Table of band gaps for crystals of space group Pm-3m that contain fluorine

This table holds the band gaps that I calculated for 7 crystals of space group Pm-3m that contain fluorine. The calculations were done with WC in FLEUR. All structures used here had first been relaxed with r2SCAN. The mean atomic mass is given by the formula and was not part of the calculations.

| crystal | band gap (eV) | mean atomic mass (u) |
|---|---|---|
| Rb3TeF | 2.08 | 80.6 |
| Cs3TeF | 2.09 | 109.1 |
| Na3TeF | 2.24 | 43.1 |
| K3SeF | 2.26 | 43.1 |
| K3TeF | 2.41 | 52.8 |
| K3SF | 2.42 | 33.7 |
| Ca3PbF8 | 5.01 | 40.0 |

Of all the crystals, Ca3PbF8 has the largest band gap, at 5.01 eV, and Rb3TeF has the smallest, at 2.08 eV. In most cases a higher mean atomic mass goes along with a smaller band gap. An exception is K3TeF: its mean atomic mass (52.8 u) is higher than that of Na3TeF (43.1 u), yet its band gap (2.41 eV) is larger than that of Na3TeF (2.24 eV). Down the group, the band gap does not move steadily in either direction: Na3TeF 2.24 eV, K3TeF 2.41 eV, Rb3TeF 2.08 eV, Cs3TeF 2.09 eV.